Band gap, Debye temperature and maximum zone-centre phonon frequency without LO shift across crystals that contain gallium

The table lists the band gap, Debye temperature and maximum zone-centre phonon frequency without LO shift of 7 crystals that contain gallium, calculated with PBEsol in SIESTA 5.4.2.

| crystal | structure | band gap (eV) | elastic Debye temperature (K) | max. phonon at Γ, no LO shift (cm⁻¹) |
|---|---|---|---|---|
| GaBiO3 | P6_3/mmc | 1.35 | 323.95 | 687.16 |
| Ga2SiS | I-42d | 1.33 | 360.21 | 409.00 |
| GaInSbP | Pmm2 | 0.00 | 263.82 | 302.81 |
| ScGa3 | Cu3Au type | 0.00 | 348.77 | 269.61 |
| GaIn2Sb2As | Imm2 | 0.00 | 223.78 | 224.53 |
| YGa3 | Cu3Au type | 0.00 | 313.45 | 206.79 |
| KGaIn2 | F-43m | 0.00 | 83.68 | 166.77 |

A higher Debye temperature is, for the most part, accompanied by a higher maximum zone-centre phonon frequency without LO shift. The tendency does not hold for Ga2SiS compared with GaBiO3. Although the Debye temperature of Ga2SiS is higher, 360.21 K as opposed to 323.95 K, its maximum zone-centre phonon frequency without LO shift of 409.00 cm⁻¹ is lower than the 687.16 cm⁻¹ of GaBiO3. Among the crystals listed, Ga2SiS has the highest Debye temperature (360.21 K) and KGaIn2 the lowest (83.68 K). For the 3 crystals that contain indium, the Debye temperature averages 190.43 K. The remaining crystals average 336.59 K.